# Crystals that contain antimony with their computed density and formation energy

Here you will find 11 crystals that contain antimony with their density and formation energy, each value calculated using r2SCAN+D3(BJ) as implemented in VASP.

```
crystal        structure  density (g/cm³)  formation energy (eV/atom)
Sb2Te3              R-3m              6.4                     -0.1348
Sc5SbTe7Se2         P3m1              5.4                     -1.2865
AlSb         zinc blende              4.2                     -0.2161
Sb2Te3              Immm              6.7                      0.0179
Sb2Te3              C2/c              6.6                      0.0063
AlSb2P3            I-4m2              4.1                      0.1301
BiSbS3               R3m              5.6                     -0.3816
LiAuSb            P4_222              8.2                     -0.2439
SrSbSe2F          P4/nmm              5.4                     -1.9228
BiSbTeSe2            R3m              6.9                     -0.2684
Ca3Ag3SbP2           P-6              5.5                     -0.8345
```

The formation energy spans a range from -1.9228 eV/atom for SrSbSe2F up to 0.1301 eV/atom for AlSb2P3, which mark the lowest and highest values in the set. Knowing the formation energy of a crystal here tells you little about its density, because the two do not track each other in any clear way. If you separate out the 3 crystals that contain selenium, their mean formation energy comes to -1.1592 eV/atom. The remaining crystals have a mean of -0.2071 eV/atom. A word of caution: whether all of these crystals can be made is not something these calculations show. Some of them have never left the paper.